We calculated the maximum gap near the Fermi level and change in volume per atom of 17 point defects in crystals that contain copper with PBE as implemented in VASP 6.6.1, and the values are collected in the table.

| crystal | crystal structure | defect | max. gap near the Fermi level (eV) | change in volume (%) |
|---|---|---|---|---|
| Cu2S3O12 | R-3 | Ni-doped, cell of 34 atoms | 0.3 | -3.191 |
| Li5CuSO2 | P4/mmm | N-doped, cell of 36 atoms | 1.9 | -3.073 |
| Cu2ZnSnSe4 | I-42m | Ge-doped, cell of 32 atoms | 0.3 | -1.453 |
| CuBr | zinc blende | S-doped, cell of 32 atoms | 0.6 | -1.256 |
| NaTiCu3Se4 | P-43m | Mg-doped, cell of 36 atoms | 1.2 | -1.208 |
| Cu3BiS3 | P2_12_12_1 | Ge-doped, cell of 28 atoms | 0.7 | -1.010 |
| AlInCu2S4 | I-4 | Co-doped, cell of 32 atoms | 0.4 | -0.071 |
| CuCl | zinc blende | S-doped, cell of 32 atoms | 0.7 | -0.005 |
| ScCuSO | Pmm2 | 12.5% Zn | 0.3 | 0.534 |
| CuSbS2 | Pnma | 12.5% Zn | 0.7 | 0.884 |
| GaCuO2 | P6_3/mmc | 25% Zn | 0.4 | 0.913 |
| AlInCu2O4 | C2/m | 25% Pd | 0.2 | 1.089 |
| LaCuSO | Cmme | 12.5% Mg, +0.5% biaxial strain in the (110) plane | 1.8 | 1.158 |
| KZrCuS3 | Cmcm | Cd-doped, cell of 36 atoms | 0.8 | 2.009 |
| Cu2ZnSnS4 | I-4 | Mg-doped, cell of 32 atoms | 0.6 | 2.503 |
| Ti2GaCuO6 | R3 | In-doped, cell of 40 atoms | 1.0 | 2.594 |
| Cu2O | Pn-3m | 25% Mg | 0.5 | 7.132 |

The change in volume per atom was largest for Cu2O with 25% Mg (7.132 %) and smallest for Ni-doped Cu2S3O12 (-3.191 %). In this set of crystals, the change in volume per atom varied without any apparent dependence on the maximum gap near the Fermi level.